Comparing tellurium vacancies in crystals that contain tellurium by maximum gap near the Fermi level and outward shift of the neighbours

The following table holds results for 10 tellurium vacancies in crystals that contain tellurium, namely their maximum gap near the Fermi level and outward shift of the neighbours. These were computed with PBEsol in VASP.

```
crystal       crystal structure                                                defect  max. gap near the Fermi level (eV)  mean outward shift of neighbours (Å)
Bi2Sb2Te5S                    –     Te vacancy (site 3 of 5), sheet, cell of 19 atoms                                0.35                                  -0.1
SnPb4Te3Se2                 R3m            Te vacancy (site 3 of 3), cell of 29 atoms                                0.33                                  -0.2
ZnCd2Te2Se                 P3m1  Te vacancy (next to 1 Cd and 3 Zn), cell of 23 atoms                                0.81                                  -0.1
Mg3CdTe3Se                 Pmm2  Te vacancy (next to 1 Cd and 3 Mg), cell of 31 atoms                                1.84                                  -0.3
Mg3ZnTe2S2                 Cmm2                          Te vacancy, cell of 31 atoms                                1.49                                  -0.3
Zn4Cd2Te3Se3               P3m1            Te vacancy (site 1 of 3), cell of 35 atoms                                0.48                                  -0.4
Be4TeO7                   F-43m                          Te vacancy, cell of 47 atoms                                1.35                                   0.2
BiSb3Te6                      –     Te vacancy (site 1 of 6), sheet, cell of 19 atoms                                0.43                                  -0.1
Cd2HgTe3                  I-4m2  Te vacancy (next to 2 Cd and 2 Hg), cell of 29 atoms                                0.55                                  -0.1
TeO2                   P4_32_12                          Te vacancy, cell of 23 atoms                                1.01                                   0.3
```

For these crystals, the outward shift of the neighbours does not follow the maximum gap near the Fermi level in any clear way. At 1.84 eV, the maximum gap near the Fermi level of the Te vacancy in Mg3CdTe3Se is the largest in this set, while the Te vacancy in SnPb4Te3Se2 has the smallest maximum gap near the Fermi level, 0.33 eV.